Maximum shift of a host atom and maximum gap near the Fermi level of point defects in crystals that contain nitrogen

This table contains calculated values of maximum shift of a host atom and maximum gap near the Fermi level for 15 point defects in crystals that contain nitrogen. All calculations were done in VASP 6.6.1 using PBE.

```
crystal     crystal structure                                                                       defect  max. shift of a host atom (Å)  max. gap near the Fermi level (eV)
ScAlIn4N6                  Cm                                            Cu interstitial, cell of 37 atoms                           0.68                               0.615
Al2GaInN4               P-42m                                                 Ga vacancy, cell of 31 atoms                           0.29                               1.157
AlAuC2N4                 C2/m                                            Al interstitial, cell of 25 atoms                           0.84                               1.204
AlGa2In3N6                 Cm                    N vacancy (next to 1 Al, 2 Ga and 1 In), cell of 35 atoms                           0.83                               1.245
Sc2InN3                 P-3m1                                          In-on-Sc antisite, cell of 24 atoms                           0.07                               1.326
TiSiN2O                    Cc                          N vacancy (next to 2 Si and 1 Ti), cell of 29 atoms                           0.18                               1.596
Si5GeN8                    Pm                                            Si interstitial, cell of 29 atoms                           1.09                               1.621
ScGaN2                   R-3m  Ga-on-Sc antisite, +1% biaxial strain in the (0001) plane, cell of 28 atoms                           0.06                               1.746
ZnAl6SnN8                  Pm                                    N vacancy (site 2 of 6), cell of 31 atoms                           0.13                               2.207
ScN               zinc blende                                            Li interstitial, cell of 33 atoms                           0.11                               2.280
Mg3Al2N4                 C2/c                            Al-on-Mg antisite (6-fold site), cell of 36 atoms                           0.17                               2.382
Mg4Si3SnN8                 C2                            Mg-on-Si antisite (site 2 of 2), cell of 32 atoms                           0.31                               2.507
AlBN2                       –                                    B-on-Al antisite, sheet, cell of 32 atoms                           0.29                               3.333
NaCNO                     R3m                                                  N vacancy, cell of 31 atoms                           0.40                               4.188
Si2N2O                 Cmc2_1                                                  O vacancy, cell of 29 atoms                           0.25                               4.391
```

No clear relation between the maximum gap near the Fermi level and the maximum shift of a host atom can be seen in this table. The maximum gap near the Fermi level of the N vacancy in TiSiN2O is 1.596 eV and that of the Si interstitial in Si5GeN8 is 1.621 eV, almost equal. Their maximum shifts of a host atom differ clearly, 0.18 Å against 1.09 Å.